# Elastic constant C11 and effective electron mass for a set of crystals that contain selenium

Below are the elastic constant C11 and effective electron mass of 11 crystals that contain selenium. All values come from PBE calculations run in SIESTA.

| crystal | structure | C11 (GPa) | electron mass (mₑ) |
|---|---|---|---|
| MgZnSe2 | R3m | 86.5 | 0.133 |
| GaInCdSe4 | I-4 | 45.4 | 0.121 |
| Zn4SeS3 | P-43m | 100.4 | 0.152 |
| MgZnSe2 | R-3m | 124.4 | 0.215 |
| AlAgSe2 | I-42d | 73.2 | 0.136 |
| Cd6SeS5 | P3m1 | 78.8 | 0.110 |
| Zn4TeSeS2 | P3m1 | 95.4 | 0.135 |
| SrSe | rock salt | 95.0 | 0.364 |
| Zn3Te2Se | P6_3mc | 86.8 | 0.102 |
| BaHgSe2 | R-3m | 22.6 | 0.322 |
| ZnSnTeSe | P3m1 | 60.4 | 0.401 |

In this table, effective electron mass and elastic constant C11 show no clear relation to each other. For elastic constant C11, the range runs from 22.6 GPa for BaHgSe2 up to 124.4 GPa for MgZnSe2 (R-3m).